Table of density and volume per atom for crystals of space group I4/mmm

For 12 crystals of space group I4/mmm, density and volume per atom were calculated with PBE in VASP and are given in the table. Unlike the other columns, the mean atomic mass followed directly from the formula.

```
crystal   density (g/cm³)  volume per atom (Å³)  mean atomic mass (u)
Sn                    7.1                 27.94                 118.7
Al4As                 3.2                 18.87                  36.6
TiH5                  2.7                  5.37                   8.8
Zn2CdTe3              6.1                 28.21                 104.3
Ru2Sb                10.7                 16.70                 108.0
Si2GeP3               3.3                 18.49                  37.0
Al3SiSe4              4.3                 20.43                  53.1
GeP4                  4.0                 16.42                  39.3
MgSi2C2               2.2                 15.62                  20.9
PbF2                  8.9                 15.33                  81.7
YSc2Pt2               8.0                 23.52                 113.8
AlSi2B4               3.0                 10.13                  18.1
```

- Of the crystals listed, Zn2CdTe3 had the largest volume per atom, 28.21 Å³, and TiH5 the smallest volume per atom, 5.37 Å³.
- A tendency showed between mean atomic mass and volume per atom: the two mostly rose together.
- Against this tendency, PbF2 had a higher mean atomic mass than Al4As (81.7 u and 36.6 u) but a smaller volume per atom (15.33 Å³ and 18.87 Å³).